**Values of maximum atomic spin moment and gap between filled and empty levels for point defects in crystals that contain germanium**

The table below holds the maximum atomic spin moment and gap between filled and empty levels of 9 point defects in crystals that contain germanium. All values were calculated with HSE06@PBE in GPAW 26.7.0. The crystal structures had been relaxed beforehand with r2SCAN.

```
crystal     crystal structure                                      defect  max. spin moment of an atom (μB)  gap between filled and empty levels (eV)
Al2Ga2GeO8               C2/m                   N-doped, cell of 26 atoms                             0.298                                     3.312
GeO2                     Pbcn                   N-doped, cell of 24 atoms                             0.301                                     3.305
Si3GeO8                    C2  Si vacancy (site 1 of 2), cell of 23 atoms                             0.594                                     2.519
Si5GeN8                    Pm                   C-doped, cell of 42 atoms                             0.227                                     2.065
SiGeN2O                  P2_1                                    16.7% As                             0.308                                     1.969
Ge3Sn3N8                  P-6                   C-doped, cell of 28 atoms                             0.241                                     1.747
Ge2SiN4                 I-42d            N interstitial, cell of 29 atoms                             0.174                                     1.611
Ge2Se3S                    C2                                    4.17% As                             0.285                                     1.427
Al4GeO8                  C2/m           Al interstitial, cell of 27 atoms                             0.160                                     1.242
```

Crystals with a larger maximum atomic spin moment tend to have a larger gap between filled and empty levels as well. An exception is the Si vacancy in Si3GeO8: its maximum atomic spin moment is larger than that of N-doped Al2Ga2GeO8 (0.594 μB against 0.298 μB), yet its gap between filled and empty levels is smaller (2.519 eV against 3.312 eV). The comparison of Ge2Se3S with 4.17% As with C-doped Si5GeN8 runs counter to the tendency as well: a larger maximum atomic spin moment, 0.285 μB as opposed to 0.227 μB, goes with a gap between filled and empty levels that is smaller, 1.427 eV as opposed to 2.065 eV. At the extremes of maximum atomic spin moment stand the Si vacancy in Si3GeO8 with 0.594 μB and the Al interstitial in Al4GeO8 with 0.160 μB.